The following table gives calculated density, effective electron mass and effective hole mass for 11 crystals that contain oxygen. The calculations used r2SCAN+rVV10 and were carried out in VASP 6.6.1.

```
crystal,density (g/cm³),electron mass (mₑ),hole mass (mₑ)
MoO3 (P2_1/m),4.858,1.066,1.7
Ba2ZrTiO6 (P4/mmm),6.113,0.655,1.3
TiO2 (I4_1/amd),3.886,0.615,1.4
Si2SnO6 (C2),3.682,0.552,2.9
LaAl2BiO6 (P-3m1),6.315,0.476,1.9
BiIO (Pnma),7.654,0.474,0.8
MgGe4SnO6 (Pmm2),4.953,0.416,0.8
BiClO (P4/nmm),7.753,0.358,1.0
SnO (Pmn2_1),5.924,0.340,0.7
SnSiO4 (Cmmm),5.943,0.297,1.3
HfPbO3 (cubic perovskite),10.380,0.281,0.5
```

In most rows, a larger effective hole mass is paired with a larger effective electron mass. Treat this as a tendency, not a rule. When LaAl2BiO6 and Ba2ZrTiO6 are compared, the tendency is reversed: LaAl2BiO6 has the larger effective hole mass, 1.9 mₑ against 1.3 mₑ, yet its effective electron mass is smaller, 0.476 mₑ against 0.655 mₑ. Of the crystals listed, Si2SnO6 has the largest effective hole mass (2.9 mₑ) and HfPbO3 has the smallest effective hole mass (0.5 mₑ).